Table of distance to the site's neighbours and maximum gap near the Fermi level for point defects in crystals that contain silicon

The table below lists the distance to the site's neighbours and maximum gap near the Fermi level of 8 point defects in crystals that contain silicon. All values were calculated with GFN1-xTB in tblite.

```
crystal   crystal structure                                               defect  mean distance to neighbours (Å)  max. gap near the Fermi level (eV)
Si3N4                P6_3/m                            O-doped, cell of 28 atoms                            1.891                                 4.1
SiC                    R-3m                                             12.5% Ga                            2.098                                 0.4
Si4SnC5                P3m1                                             8.33% Ga                            2.101                                 2.1
Si2GeC3                P3m1                           Ga-doped, cell of 24 atoms                            2.105                                 1.2
SiGe                 Cmc2_1  6.25% Ga, +2.4% biaxial strain in the (10-10) plane                            2.540                                 0.3
Si5Ge3                P-43m                           Sb-doped, cell of 64 atoms                            2.634                                 0.3
Si5Ge6Sn                 C2                           Sb-doped, cell of 48 atoms                            2.669                                 0.3
Si4Ge5Sn                 Cm                           Bi-doped, cell of 30 atoms                            2.721                                 0.4
```

The distance to the site's neighbours ranges from 1.891 Å for O-doped Si3N4 to 2.721 Å for Bi-doped Si4Ge5Sn. As a general tendency, the maximum gap near the Fermi level and the distance to the site's neighbours move in opposite directions: crystals whose maximum gap near the Fermi level is larger usually have a smaller distance to the site's neighbours.

One exception is Bi-doped Si4Ge5Sn compared with SiGe with 6.25% Ga: its maximum gap near the Fermi level is larger, 0.4 eV against 0.3 eV, but its distance to the site's neighbours of 2.721 Å is larger than the 2.540 Å of SiGe with 6.25% Ga. Among the crystals, 5 contain germanium. Their mean distance to the site's neighbours is 2.534 Å, compared with 2.030 Å for the remaining ones.